## Table of density, formation energy, mean nearest-neighbour distance and density of states near the Fermi level for crystals of space group I4/m

This table contains calculated values of the density, formation energy, mean nearest-neighbour distance and density of states near the Fermi level for 17 crystals of space group I4/m. The calculations were made with PBE in VASP.

| crystal | density (g/cm³) | formation energy (eV/atom) | mean nearest-neighbour distance (Å) | DOS within 0.2 eV of the Fermi level (states/eV per atom) |
|---|---|---|---|---|
| Ca2TiMoO6 | 4.50 | -2.7501 | 2.077 | 0.387 |
| HfNbPb2O6 | 9.36 | -2.2680 | 2.179 | 0.413 |
| Ca2VAsO6 | 4.53 | -2.2603 | 1.991 | 0.412 |
| Ca2RuSnO6 | 5.27 | -1.9455 | 2.096 | 0.411 |
| Li4ReO4 | 5.05 | -1.7520 | 1.915 | 0.211 |
| Na4PtO4 | 4.69 | -1.1818 | 2.113 | 1.057 |
| Sr2TiIrS6 | 4.83 | -1.1555 | 2.513 | 0.436 |
| RuSnPb2O6 | 9.05 | -1.1340 | 2.143 | 0.447 |
| Nb4N5 | 7.20 | -1.0945 | 2.117 | 0.214 |
| Nb5As4 | 7.46 | -0.6293 | 2.672 | 0.422 |
| Ta4C5 | 11.92 | -0.1846 | 2.164 | 0.375 |
| Al4Ni | 3.77 | -0.1833 | 2.694 | 0.408 |
| ZnCu4 | 8.56 | -0.0500 | 2.575 | 0.290 |
| CrNi4 | 8.76 | -0.0090 | 2.467 | 1.288 |
| CrAu4 | 16.05 | 0.0235 | 2.878 | 0.492 |
| Pt4Ir | 21.00 | 0.0467 | 2.776 | 1.633 |
| AgW4 | 17.00 | 0.4759 | 2.746 | 0.796 |

Among the crystals listed, the mean nearest-neighbour distance is largest for CrAu4 at 2.878 Å and smallest for Li4ReO4 at 1.915 Å. The mean nearest-neighbour distance mostly increases along with the formation energy. An exception is Na4PtO4: its formation energy is higher than that of HfNbPb2O6 (-1.1818 eV/atom against -2.2680 eV/atom), yet its mean nearest-neighbour distance is smaller (2.113 Å against 2.179 Å). Ta4C5 and Al4Ni have nearly the same formation energy (-0.1846 eV/atom and -0.1833 eV/atom), but their mean nearest-neighbour distance differs clearly (2.164 Å and 2.694 Å).